## A look at work function, mean nearest-neighbour distance and density of states near the Fermi level in films that contain silver

The table below gathers 7 films that contain silver and gives their work function, mean nearest-neighbour distance and density of states near the Fermi level, all calculated with vdW-DF-C09 in SIESTA.

```
crystal	crystal structure	film	work function (eV)	mean nearest-neighbour distance (Å)	DOS within 0.2 eV of the Fermi level (states/eV per atom)
Ag3O4(010)	P2_1/c	9.2 Å	6.3	2.04	0.54
TiTaAl2Ag4(110)	–	8 Å, Ta at the surface	4.4	2.69	0.66
TiNbAl2Ag4(110)	–	8 Å, Nb at the surface	4.3	2.72	0.80
Li2CdAg(110)	–	9 Å, Ag at the surface	3.4	2.76	0.52
Li4Cd2AgAu(110)	–	9 Å, Au at the surface	3.4	2.73	0.49
Li4Cd2AgHg(110)	–	9 Å, Hg at the surface	3.3	2.81	0.42
Li4Cd2CuAg(110)	–	9 Å, Cu at the surface	3.3	2.64	0.52
```

There is a general trend linking the two properties. Crystals whose work function is larger mostly have a density of states near the Fermi level that is higher too. Ag3O4(010) and TiNbAl2Ag4(110) go against the tendency: Ag3O4(010) has the larger work function of the two (6.3 eV against 4.3 eV), while its density of states near the Fermi level is lower (0.54 states/eV per atom against 0.80 states/eV per atom). Averaged over the 4 crystals that contain cadmium, the work function comes to 3.3 eV. The remaining crystals average 5.0 eV.